### Band gaps of crystals of space group R-3c from calculation

Calculations with LDA in VASP supply the band gaps of the 11 crystals of space group R-3c gathered in the following table. All structures had first been relaxed with PBEsol. As for the mean atomic mass, it follows from the formula and involves no calculation.

```
crystal,band gap (eV),mean atomic mass (u)
AgAu2Sn3,0.000,143
Fe2O3,0.000,32
Au2PdSn3,0.000,143
Zr3O,0.000,72
Zr3S,0.000,76
Rh2O3,0.579,51
LiBiO3,0.658,53
Al2S3,2.331,30
NaNO3,2.914,17
AlBO3,5.679,17
Al2O3,6.050,20
```

Where the mean atomic mass is higher, the band gap is usually smaller. Against this tendency, LiBiO3 has a higher mean atomic mass than Fe2O3 (53 u against 32 u) but a larger band gap (0.658 eV against 0.000 eV).

As a rule, LDA gives band gaps that are smaller than measured ones.